### Table of longitudinal speed of sound, volume per atom and transverse speed of sound for crystals of space group P4mm that contain palladium

For 9 crystals of space group P4mm that contain palladium, the table gives the longitudinal speed of sound, volume per atom and transverse speed of sound as calculated in UPET 0.3.1 at the PET-OMat-S level.

| crystal | longitudinal speed of sound (km/s) | volume per atom (Å³) | transverse speed of sound (km/s) |
|---|---|---|---|
| ZrInAuPd | 3.31 | 19.8 | 1.41 |
| Pd2SiGe | 4.69 | 15.3 | 2.16 |
| Ni2PdPt | 4.73 | 13.2 | 2.34 |
| MnFe3Pd2Pt2 | 4.55 | 14.2 | 2.42 |
| MnFe6PdPt2 | 4.82 | 13.0 | 2.45 |
| CoPd3Si2Ge2 | 5.09 | 14.5 | 2.51 |
| MnCo2Pd | 5.04 | 12.6 | 2.51 |
| CoNi4Pd2Pt | 4.99 | 12.6 | 2.59 |
| Fe2Co3Pd3 | 4.83 | 12.9 | 2.70 |

The transverse speed of sound is highest for Fe2Co3Pd3, at 2.70 km/s, and lowest for ZrInAuPd, at 1.41 km/s. There is a tendency for the transverse speed of sound to be higher when the longitudinal speed of sound is higher.

The tendency does not hold for CoPd3Si2Ge2 and Fe2Co3Pd3. Although CoPd3Si2Ge2 has a higher longitudinal speed of sound (5.09 km/s against 4.83 km/s), its transverse speed of sound of 2.51 km/s is lower than the 2.70 km/s of Fe2Co3Pd3. The 4 crystals that contain cobalt have a mean transverse speed of sound of 2.58 km/s, the others a mean of 2.16 km/s.